# Data brief: volume per atom and density of crystals of two elements

The volume per atom and density of 7 crystals of two elements were computed at the r2SCAN level with VASP. The table below gives the results.

```
crystal   structure  volume per atom (Å³)  density (g/cm³)
NiPt3    Cu3Au type                  14.3            18.67
Pt2Ge          Pnma                  15.7            16.35
Ti3Ru4       I4/mmm                  14.6             8.90
Nb2Cu3       I4/mmm                  14.3             8.74
NbCu      NiAs type                  16.3             7.96
LiPb           Amm2                  23.6             7.54
Si5Ge7           R3                  21.6             4.17
```

The density was highest for NiPt3, with 18.67 g/cm³, and lowest for Si5Ge7, with 4.17 g/cm³. The volume per atom mostly fell as the density rose across the table.

Against this, Pt2Ge had a higher density than Nb2Cu3 (16.35 g/cm³ and 8.74 g/cm³), while its volume per atom was larger (15.7 Å³ and 14.3 Å³). Pt2Ge came out denser than Nb2Cu3 while occupying more volume per atom. Its atoms weighed 154 u on average against 75 u for Nb2Cu3, and with density given by mean atomic mass over volume per atom, that accounted for the result.